Density and mean nearest-neighbour distance of crystals of space group P6_3mc

Below are 10 crystals of space group P6_3mc. Their density and mean nearest-neighbour distance come from calculations with MACE-MPA-0 in MACE. The mean atomic mass is fixed by the formula. The calculations do not change it.

```
crystal  density (g/cm³)  mean nearest-neighbour distance (Å)  mean atomic mass (u)
H4NF               1.009                               1.1499                     6
AlB3N4             3.429                               1.6203                    14
TiSiO4             1.858                               1.6577                    23
ZrSiO4             2.099                               1.6928                    31
TiCrAlC            4.647                               2.1761                    35
HfSiO4             3.197                               1.6838                    45
BaGeO3             5.732                               2.1045                    52
WMoB4              9.591                               1.9473                    54
TaAgS2             7.631                               2.4832                    88
LuCuSn             9.520                               2.7489                   119
```

In the table, the mean nearest-neighbour distance ranges from 1.1499 Å for H4NF to 2.7489 Å for LuCuSn. So LuCuSn has the largest mean nearest-neighbour distance and H4NF the smallest mean nearest-neighbour distance. There is a trend in the table. Crystals with a larger mean nearest-neighbour distance tend to have a higher mean atomic mass. TiCrAlC does not fit the trend when compared with WMoB4. It has the larger mean nearest-neighbour distance of the two (2.1761 Å and 1.9473 Å). However, its mean atomic mass is lower (35 u and 54 u). We can follow one element down its group: TiSiO4 1.6577 Å, ZrSiO4 1.6928 Å, HfSiO4 1.6838 Å. The mean nearest-neighbour distance does not follow a single direction.